Crystals of space group I-42m: refractive index at 589 nm and lattice parameter c

The 10 crystals of space group I-42m in the table below are compared by their refractive index at 589 nm and lattice parameter c, which were computed with VASP at the r2SCAN level.

\begin{tabular}{lrr}
\hline
crystal & refractive index at 589 nm & c (Å) \\
\hline
CdCu2SiTe4 & 3.250 & 11.857 \\
ZnBePb2As4 & 3.500 & 11.525 \\
CdCu2SnSe4 & 2.653 & 11.473 \\
ZnCu2GeSe4 & 2.725 & 11.195 \\
CdCu2GeSe4 & 2.690 & 11.081 \\
ZnBeSi2As4 & 3.634 & 10.933 \\
CdCu2SiSe4 & 3.269 & 10.896 \\
GaInCu2S4 & 2.948 & 10.777 \\
Cu2HgGeS4 & 3.012 & 10.493 \\
Zr3HfO8 & 2.279 & 10.428 \\
\hline
\end{tabular}

Knowing the refractive index at 589 nm of a crystal in this table does not give a clear indication of its lattice parameter c. If the table is split into the 3 crystals that contain silicon and the others, the mean refractive index at 589 nm is 3.384 for the first group and 2.830 for the second. In the series CdCu2SiSe4 3.269, CdCu2GeSe4 2.690, CdCu2SnSe4 2.653, only one element changes as it moves down a group of the periodic table, and the refractive index at 589 nm falls at each step. The two ends of the range of refractive index at 589 nm are ZnBeSi2As4, with the highest refractive index at 589 nm of 3.634, and Zr3HfO8, with the lowest refractive index at 589 nm of 2.279.

Calculations like these do not establish whether all of the crystals can be made in practice, and some of them exist only on paper.